This page collects the minimum direct gap and density of 7 crystals that contain tungsten, as calculated with PBEsol in GPAW 26.7.0. The column for mean atomic mass is derived from the formula alone and is not a calculated result.

<table>
<tr><th>crystal</th><th>structure</th><th>mean atomic mass (u)</th><th>minimum direct gap (eV)</th><th>density (g/cm³)</th></tr>
<tr><td>WPbO4</td><td>P2_13</td><td>75.8</td><td>4.42</td><td>7.63</td></tr>
<tr><td>CaWPb2O6</td><td>Fm-3m</td><td>73.4</td><td>2.32</td><td>8.64</td></tr>
<tr><td>WSnO5</td><td>Cc</td><td>54.6</td><td>1.71</td><td>7.59</td></tr>
<tr><td>WTeO6</td><td>P2_1</td><td>50.9</td><td>1.69</td><td>6.48</td></tr>
<tr><td>ZrWO5</td><td>I4mm</td><td>50.7</td><td>1.34</td><td>4.36</td></tr>
<tr><td>MgZnW2O8</td><td>P2</td><td>48.8</td><td>3.11</td><td>7.42</td></tr>
<tr><td>WMoO6</td><td>P2_1</td><td>47.0</td><td>1.38</td><td>5.60</td></tr>
</table>

- CaWPb2O6 has the highest density in the table, at 8.64 g/cm³, while ZrWO5 has the lowest density, at 4.36 g/cm³.
- The minimum direct gap and the density go roughly together in this table, in that a larger minimum direct gap usually comes with a higher density.
- One exception is WPbO4 against CaWPb2O6: WPbO4 has the larger minimum direct gap (4.42 eV against 2.32 eV), yet its density is lower, at 7.63 g/cm³ compared with 8.64 g/cm³.